The density of states near the Fermi level, degree of spin polarisation near the Fermi level and maximum atomic spin moment of crystals that contain tantalum

The table below holds 6 crystals that contain tantalum. Its columns give the density of states near the Fermi level, degree of spin polarisation near the Fermi level and maximum atomic spin moment. The values come from calculations with LDA in GPAW 26.7.0. Before these calculations, all structures had been relaxed with PBEsol. The mean atomic mass is not a calculated result. It follows directly from the formula.

\begin{tabular}{lrrrr}
\hline
crystal & DOS within 0.2 eV of the Fermi level (states/eV per atom) & degree of spin polarisation (\%) & mean atomic mass (u) & max. spin moment of an atom (μB) \\
\hline
TaNbCrN3 (Imm2) & 0.6 & 33.37 & 61.3 & 2.12 \\
Ba2TaVO6 (P4/mmm) & 0.3 & 30.44 & 60.3 & 1.24 \\
TaCrN2 (I4mm) & 0.7 & 28.98 & 65.2 & 1.27 \\
TaVBe2P2 (P-6m2) & 0.8 & 8.84 & 52.0 & 0.16 \\
Ti2Ta2Co5Ni (P4mm) & 1.4 & 3.18 & 81.1 & 0.21 \\
TaFe2 (cubic Laves) & 1.4 & 0.62 & 97.5 & 0.69 \\
\hline
\end{tabular}

The degree of spin polarisation near the Fermi level and the density of states near the Fermi level tend to move in opposite directions. A higher degree of spin polarisation near the Fermi level mostly comes with a lower density of states near the Fermi level. An exception appears with TaNbCrN3 and Ba2TaVO6. Of the two, TaNbCrN3 has the higher degree of spin polarisation near the Fermi level: 33.37 % versus 30.44 %. Its density of states near the Fermi level, however, is higher: 0.6 states/eV per atom versus 0.3 states/eV per atom. The degree of spin polarisation near the Fermi level is highest for TaNbCrN3 (33.37 %). It is lowest for TaFe2 (0.62 %).